The rows hold 6 crystals of two elements. Their density and mean nearest-neighbour distance are calculated values, obtained with LDA in GPAW 26.7.0. The mean atomic mass is not a calculated result. It follows from the formula.

| crystal | density (g/cm³) | mean atomic mass (u) | mean nearest-neighbour distance (Å) |
|---|---|---|---|
| Si2Ge (Imm2) | 3.47 | 43 | 2.355 |
| BaHg (CsCl type) | 8.51 | 169 | 3.499 |
| ZnCu (Fd-3m) | 9.05 | 64 | 2.486 |
| Ge9Sn (Cm) | 5.47 | 77 | 2.452 |
| TiRe (CsCl type) | 13.59 | 117 | 2.648 |
| PdSe2 (Pa-3) | 7.77 | 88 | 2.504 |

At the top for density stands TiRe, with 13.59 g/cm³. At the bottom stands Si2Ge, with 3.47 g/cm³. Where the density is higher, the mean nearest-neighbour distance is mostly larger too. ZnCu and BaHg go against this. ZnCu has the higher density (9.05 g/cm³ against 8.51 g/cm³) but the smaller mean nearest-neighbour distance (2.486 Å against 3.499 Å).